# Calculated volume per atom, density of states near the Fermi level, density and maximum atomic spin moment for crystals that contain oxygen

This table covers 9 crystals that contain oxygen. It shows volume per atom, density of states near the Fermi level, density and maximum atomic spin moment. These were computed with rev-vdW-DF2, using VASP.

```
crystal    structure  volume per atom (Å³)  DOS within 0.2 eV of the Fermi level (states/eV per atom)  density (g/cm³)  max. spin moment of an atom (μB)
TiBiO3          P4mm                12.923                                                       0.47            7.834                               0.4
MgCu3O4         I4mm                12.109                                                       0.39            4.782                               0.5
CuGeO3          Pmma                12.109                                                       0.25            5.051                               0.6
CoNiBi2O6       P4mm                11.608                                                       0.46            9.035                               0.8
VO2         P4_2/mnm                 9.849                                                       0.52            4.661                               1.0
Ba2CaOsO6      Fm-3m                14.686                                                       0.52            6.795                               1.1
Ba2ZnOsO6      Fm-3m                13.352                                                       0.49            7.789                               1.2
MoO2        I4_1/amd                12.937                                                       0.55            5.474                               1.6
MoO2          rutile                11.451                                                       0.49            6.185                               1.7
```

MoO2 (rutile) has the largest maximum atomic spin moment, at 1.7 μB. TiBiO3 has the smallest, at 0.4 μB. Crystals with a higher density of states near the Fermi level mostly have a larger maximum atomic spin moment as well. TiBiO3 and CuGeO3 are one exception. The density of states near the Fermi level of TiBiO3 is higher (0.47 states/eV per atom against 0.25 states/eV per atom). But its maximum atomic spin moment is smaller (0.4 μB against 0.6 μB).